Crystals of space group R3: lattice parameter c, elastic constant C44 and bulk modulus

What follows is a table of 8 crystals of space group R3. For each, the lattice parameter c, elastic constant C44 and bulk modulus come from calculations with PBEsol, carried out in the unnamed code.

| crystal | c (Å) | C44 (GPa) | bulk modulus (GPa) |
|---|---|---|---|
| CdBiO3 | 14.74 | 30.23 | 111.79 |
| CdSbO3 | 14.57 | 28.36 | 117.80 |
| Cd2BiSbO6 | 14.47 | 31.94 | 118.59 |
| GaIn6Sb7 | 11.19 | 19.02 | 43.89 |
| AlIn6Sb7 | 11.19 | 18.25 | 43.45 |
| In6BSb7 | 10.95 | 20.06 | 46.98 |
| GaIn6As7 | 10.44 | 24.47 | 57.23 |
| GaIn6P7 | 10.07 | 30.36 | 69.03 |

Crystals with a higher bulk modulus tend to have a higher elastic constant C44 as well. The tendency does not hold everywhere. Compared with GaIn6P7, CdSbO3 has a higher bulk modulus (117.80 GPa against 69.03 GPa) but a lower elastic constant C44 (28.36 GPa against 30.36 GPa). On average, the elastic constant C44 is 22.43 GPa for the 5 crystals that contain indium and 30.18 GPa for the remaining ones. No crystal here exceeds Cd2BiSbO6 in elastic constant C44, which reaches 31.94 GPa, and none falls below AlIn6Sb7, at 18.25 GPa. Along GaIn6P7 30.36 GPa, GaIn6As7 24.47 GPa, GaIn6Sb7 19.02 GPa, which differ only in one element taken from successive rows of the same group, the elastic constant C44 decreases throughout.